**Listing of volume per atom and formation energy for crystals that contain indium**

Below are 7 crystals that contain indium with their volume per atom and formation energy, each calculated in Quantum ESPRESSO 7.5 using PW91.

| crystal | structure | volume per atom (Å³) | formation energy (eV/atom) |
|---|---|---|---|
| GaInP2 | P3m1 | 23.59 | −0.2986 |
| Na2InAgP2 | P-4m2 | 21.86 | −0.2633 |
| GaInAs2 | P3m1 | 26.63 | −0.2621 |
| Na2InAuP2 | P-4m2 | 21.71 | −0.2478 |
| TiIn | P4/mmm | 19.19 | −0.1558 |
| GaInN2 | P3m1 | 13.81 | −0.1418 |
| GaInSb2 | P3m1 | 33.08 | −0.1161 |

Knowing the volume per atom of a crystal here says little about its formation energy.